For 11 crystals of space group I4_1/a that contain oxygen, the mean nearest-neighbour distance and lattice parameter c given below were calculated at the SevenNet-l3i5 level using SevenNet 0.13.0.

| crystal | mean nearest-neighbour distance (Å) | c (Å) |
|---|---|---|
| SrMoO4 | 1.9402 | 12.194 |
| BiAsO4 | 1.8520 | 11.829 |
| CaSO4 | 1.6556 | 11.781 |
| LaNbO4 | 1.9984 | 11.754 |
| BiVO4 | 1.8737 | 11.727 |
| CaMoO4 | 1.9189 | 11.573 |
| CaTeO4 | 1.9590 | 11.541 |
| LuVO4 | 1.8502 | 11.038 |
| ZrSiO4 | 1.7512 | 10.644 |
| HfTiO4 | 1.9055 | 10.486 |
| MgCu2O4 | 1.8968 | 9.429 |

No clear relation between mean nearest-neighbour distance and lattice parameter c is evident in this table. Among the crystals listed, LaNbO4 has the largest mean nearest-neighbour distance (1.9984 Å) and CaSO4 the smallest (1.6556 Å).